### Survey of density and volume per atom across crystals of space group P4/mmm

Calculations with BLYP in the unnamed code provided the density and volume per atom of 7 crystals of space group P4/mmm, which are presented in the following table. The mean atomic mass given in the table is not a calculated quantity. It follows directly from the chemical formula.

<table>
<tr><th>crystal</th><th>density (g/cm³)</th><th>volume per atom (Å³)</th><th>mean atomic mass (u)</th></tr>
<tr><td>ZnNi</td><td>8.1</td><td>12.76</td><td>62.04</td></tr>
<tr><td>NiPt</td><td>14.8</td><td>14.19</td><td>126.89</td></tr>
<tr><td>VIr</td><td>13.9</td><td>14.49</td><td>121.58</td></tr>
<tr><td>FePt</td><td>14.1</td><td>14.78</td><td>125.46</td></tr>
<tr><td>MnPt</td><td>13.0</td><td>16.00</td><td>125.01</td></tr>
<tr><td>MgSi</td><td>2.3</td><td>18.56</td><td>26.20</td></tr>
<tr><td>NaBi</td><td>6.3</td><td>30.58</td><td>115.98</td></tr>
</table>

With a density of 14.8 g/cm³, NiPt stands at the top of the set. MgSi stands at the bottom, with 2.3 g/cm³. A positive relation between mean atomic mass and density is apparent. Crystals whose mean atomic mass is higher generally have a higher density, though not in every case. One departure from the trend concerns MnPt and VIr. With 125.01 u against 121.58 u, MnPt has the higher mean atomic mass, but its density (13.0 g/cm³) is lower than that of VIr (13.9 g/cm³). The lower density of MnPt despite its heavier atoms is explained by the room they occupy: the volume per atom is 16.00 Å³, compared with 14.49 Å³ for VIr. Averaged over the 3 crystals that contain platinum, the density is 14.0 g/cm³. The remaining crystals average 7.7 g/cm³. The volumes obtained with BLYP are as a rule slightly larger than measured ones. The densities are correspondingly slightly too low.